The Poisson's ratio and mean nearest-neighbour distance of crystals that contain oxygen from calculation

For 10 crystals that contain oxygen, the Poisson's ratio and mean nearest-neighbour distance were computed at the PBEsol level with VASP. The values are given in the table.

| crystal | structure | Poisson's ratio | mean nearest-neighbour distance (Å) |
|---|---|---|---|
| Li2NbVO6 | R-3 | 0.220 | 1.91 |
| CsLuC2O6 | C2/c | 0.246 | 1.55 |
| Li2NiO2 | Immm | 0.281 | 1.90 |
| MgScGaO4 | Imma | 0.308 | 2.01 |
| YAsO4 | I4_1/amd | 0.318 | 1.81 |
| SrTeO3 | P2_1/m | 0.323 | 2.03 |
| MgZnO2 | P-6m2 | 0.339 | 2.01 |
| SbO2 | fluorite | 0.347 | 2.27 |
| LaAlO3 | R-3c | 0.350 | 2.02 |
| PdO | rock salt | 0.458 | 2.23 |

The Poisson's ratio ranged from 0.220 for Li2NbVO6 to 0.458 for PdO. The Poisson's ratio tended to rise with the mean nearest-neighbour distance. Against this tendency, the mean nearest-neighbour distance of Li2NbVO6 (1.91 Å) exceeded that of YAsO4 (1.81 Å), while the Poisson's ratio of Li2NbVO6, at 0.220, was lower than that of YAsO4, at 0.318.